Table of effective electron masses for crystals of space group R3

We calculated the effective electron masses of 16 crystals of space group R3 with r2SCAN, using GPAW, and collected the results in this table. The crystal structures were relaxed with PBE before these calculations. The mean atomic mass isn't a calculated result. It follows directly from the formula.

| crystal | mean atomic mass (u) | electron mass (mₑ) |
|---|---|---|
| Cd2GeSnO6 | 51.22 | 0.172 |
| AlGa2InO6 | 37.72 | 0.255 |
| Al5InN6 | 27.81 | 0.282 |
| ScGaIn2O6 | 44.03 | 0.295 |
| Al2GaInO6 | 33.45 | 0.317 |
| LuAlGa2O6 | 43.74 | 0.323 |
| Al5BN6 | 19.15 | 0.345 |
| ScAlGa2O6 | 30.74 | 0.366 |
| InB2P3 | 38.23 | 0.369 |
| YAl2InO6 | 35.37 | 0.390 |
| Li2NbBiO6 | 41.18 | 0.710 |
| ScAl5N6 | 21.99 | 0.914 |
| LiTa2AuO6 | 66.18 | 1.345 |
| AlBi3O6 | 74.99 | 1.413 |
| Sc3AlO6 | 25.78 | 2.544 |
| Mg2WGeO6 | 40.11 | 4.294 |

In this table, the mean atomic mass and the effective electron mass don't seem to be related in any clear way. The largest effective electron mass in the table belongs to Mg2WGeO6, at 4.294 mₑ, and the smallest effective electron mass belongs to Cd2GeSnO6, at 0.172 mₑ.